**Crystals that contain manganese compared by maximum atomic spin moment and degree of spin polarisation near the Fermi level**

The maximum atomic spin moment and degree of spin polarisation near the Fermi level of 9 crystals that contain manganese were calculated with MS2, using GPAW 26.7.0, and are collected in the table. All structures were first relaxed using PBE. The mean atomic mass is not a calculated result. It follows from the formula.

| crystal | max. spin moment of an atom (μB) | mean atomic mass (u) | degree of spin polarisation (%) |
|---|---|---|---|
| MnCrB8 (P2/m) | 0.59 | 19.34 | 1.2 |
| MnWB8 (P2/m) | 0.63 | 32.53 | 7.5 |
| MnP (Pnma) | 1.57 | 42.96 | 53.6 |
| MnFe (CsCl type) | 1.89 | 55.39 | 50.3 |
| LaMn2Si2 (I4/mmm) | 2.12 | 60.99 | 34.5 |
| MnNiP (P-62m) | 2.64 | 48.20 | 19.8 |
| MnRh (CsCl type) | 3.52 | 78.92 | 77.8 |
| MnNi2Ge (Heusler) | 3.53 | 61.24 | 20.6 |
| MnAuP (P-62m) | 3.99 | 94.29 | 25.8 |

Of all the entries, MnAuP has the largest maximum atomic spin moment, at 3.99 μB. The smallest is that of MnCrB8, at 0.59 μB. The mean atomic mass and the maximum atomic spin moment tend to rise together. The tendency does not hold for MnFe and MnNiP. Although MnFe has the higher mean atomic mass of the two (55.39 u, 48.20 u), its maximum atomic spin moment of 1.89 μB is smaller than the 2.64 μB of MnNiP. LaMn2Si2 and MnNi2Ge have nearly the same mean atomic mass (60.99 u and 61.24 u) but clearly different maximum atomic spin moments (2.12 μB and 3.53 μB).